The volume per atom, minimum direct gap and density of crystals of space group P4/mmm from calculation

Here we turn to 6 crystals of space group P4/mmm. Their volume per atom, minimum direct gap and density, as listed in the table, come from calculations with RPBE performed in Quantum ESPRESSO. RPBE usually gives volumes slightly larger than measured, and so densities slightly too low.

| crystal | volume per atom (Å³) | minimum direct gap (eV) | density (g/cm³) |
|---|---|---|---|
| ScInN2 | 12.52 | 0.65 | 6.23 |
| YScN2 | 13.47 | 0.17 | 4.99 |
| TiSnPb2O6 | 13.58 | 1.92 | 8.28 |
| HfTiPb2O6 | 13.81 | 1.75 | 8.86 |
| ZrTiPb2O6 | 13.93 | 1.75 | 7.74 |
| Li2IBr | 25.83 | 4.43 | 3.55 |

At the upper end of the volume per atom values stands Li2IBr with 25.83 Å³. The lower end is held by ScInN2, with 12.52 Å³. Crystals with a larger volume per atom tend to have a larger minimum direct gap as well. The tendency is not without exceptions. Thus ZrTiPb2O6 has a larger volume per atom than TiSnPb2O6 (13.93 Å³ against 13.58 Å³), yet its minimum direct gap is smaller: 1.75 eV compared with 1.92 eV. Similar as they are in volume per atom (13.47 Å³ for YScN2, 13.58 Å³ for TiSnPb2O6), these two crystals are far apart in minimum direct gap (0.17 eV and 1.92 eV).